## A table of change in volume per atom and distance to the site's neighbours for tin-doped crystals that contain oxygen

We used MACE 0.3.16 with MACE-MPA-0 to calculate the change in volume per atom and distance to the site's neighbours of 8 tin-doped crystals that contain oxygen. The table shows what came out.

```
crystal    crystal structure                      defect  change in volume (%)  mean distance to neighbours (Å)
LaTiO3                  Pnma  Sn-doped, cell of 40 atoms                 3.841                             2.30
ScGaIn2O6                 R3  Sn-doped, cell of 40 atoms                 0.024                             2.13
GaInCu2O4               Pmma  Sn-doped, cell of 32 atoms                 2.366                             2.13
ScGa2InO6                 R3  Sn-doped, cell of 40 atoms                -0.024                             2.12
TaGa2SbO8               Cmmm  Sn-doped, cell of 48 atoms                 1.388                             2.08
LiTaO3                  Cmcm  Sn-doped, cell of 30 atoms                -0.096                             2.06
GaInO3                  C2/m  Sn-doped, cell of 30 atoms                 2.275                             2.00
BPO4                     I-4  Sn-doped, cell of 30 atoms                 6.085                             1.95
```

The change in volume per atom and the distance to the site's neighbours do not seem to be connected in any clear way here. Looking at the distance to the site's neighbours, the two ends are Sn-doped LaTiO3 (2.30 Å) and Sn-doped BPO4 (1.95 Å).